**Fermi velocities: crystals of two elements**

We calculated the Fermi velocities of 8 crystals of two elements with PBE+D3(BJ), using Quantum ESPRESSO 7.5. The table collects the results. Structure relaxation was done separately, with PBEsol. The column with the mean atomic mass needs no calculation. The formula fixes it.

| crystal | structure | mean atomic mass (u) | mean Fermi velocity (×10⁵ m/s) |
|---|---|---|---|
| SnC | rock salt | 65.4 | 6.500 |
| LaC2 | I4/mmm | 54.3 | 7.288 |
| AlAs | rock salt | 51.0 | 7.444 |
| SnC | WC type | 65.4 | 7.943 |
| Al3Ag | P-6m2 | 47.2 | 10.383 |
| MgAl | R-3m | 25.6 | 11.819 |
| MgAu | CsCl type | 110.6 | 13.058 |
| ZnCu | P4/mmm | 64.5 | 13.317 |

The Fermi velocity ranges from 6.500 ×10⁵ m/s for SnC (rock salt) up to 13.317 ×10⁵ m/s for ZnCu. The mean atomic mass and the Fermi velocity vary here without any clear connection. Averaged over the 3 crystals that contain carbon, the Fermi velocity is 7.244 ×10⁵ m/s. Over the remaining ones it is 11.204 ×10⁵ m/s.